**Crystals of space group P6_3mc that contain nitrogen: formation energy and minimum direct gap**

The following formation energy and minimum direct gap of 6 crystals of space group P6_3mc that contain nitrogen come from calculations I ran in Quantum ESPRESSO with PBEsol. Note on the table: the mean atomic mass is taken from the formula and is not a calculated quantity.

| crystal | mean atomic mass (u) | formation energy (eV/atom) | minimum direct gap (eV) |
|---|---|---|---|
| NaSnN | 51.9 | −0.17 | 1.38 |
| Ga5C3N | 44.3 | 0.29 | 0.33 |
| LiRuN | 40.7 | −0.16 | 1.04 |
| AlGa2N3 | 34.7 | −0.90 | 2.50 |
| Al3InN4 | 31.5 | −1.10 | 2.58 |
| Al5C3N | 20.5 | −0.36 | 1.52 |

Sorted by minimum direct gap, the crystals stand in exactly the reverse order to that by formation energy. I find a mean minimum direct gap of 2.20 eV for the 3 crystals that contain aluminium and of 0.92 eV for the remainder. I find the largest value of minimum direct gap for Al3InN4, 2.58 eV, and the smallest for Ga5C3N, 0.33 eV.